# Data set of substitution energy, maximum gap near the Fermi level and change in volume per atom for point defects in crystals that contain selenium

Here you will find calculated values of the substitution energy, maximum gap near the Fermi level and change in volume per atom for 6 point defects in crystals that contain selenium. The calculations were done with r2SCAN+rVV10 in VASP.

```
crystal    crystal structure                      defect  substitution energy (eV)  max. gap near the Fermi level (eV)  change in volume (%)
InSe                P6_3/mmc  Mo-doped, cell of 32 atoms                       5.3                                0.21                −4.150
WMo3Te7Se               P3m1  Cr-doped, cell of 48 atoms                       1.1                                0.64                −0.332
GeSe                    Pnma  Zn-doped, cell of 32 atoms                      −0.4                                1.15                 0.895
SnSe2              CdI2 type  Zn-doped, cell of 27 atoms                       1.6                                0.65                −4.029
Mo4Te5Se3                 Pm  Br-doped, cell of 24 atoms                       0.8                                0.56                 0.702
WSe2                P6_3/mmc  Cr-doped, cell of 24 atoms                       0.7                                0.79                −0.871
```

The largest maximum gap near the Fermi level in the table belongs to Zn-doped GeSe, at 1.15 eV. The smallest belongs to Mo-doped InSe, at 0.21 eV. In most cases, a crystal whose substitution energy is higher has a maximum gap near the Fermi level that is smaller, although there are exceptions. Zn-doped SnSe2 and Br-doped Mo4Te5Se3 go against this tendency. The substitution energy of Zn-doped SnSe2 (1.6 eV) is higher than that of Br-doped Mo4Te5Se3 (0.8 eV), yet its maximum gap near the Fermi level (0.65 eV) is larger than the maximum gap near the Fermi level of Br-doped Mo4Te5Se3 (0.56 eV).

The defects are neutral, and their energies are for atoms exchanged with the pure elements.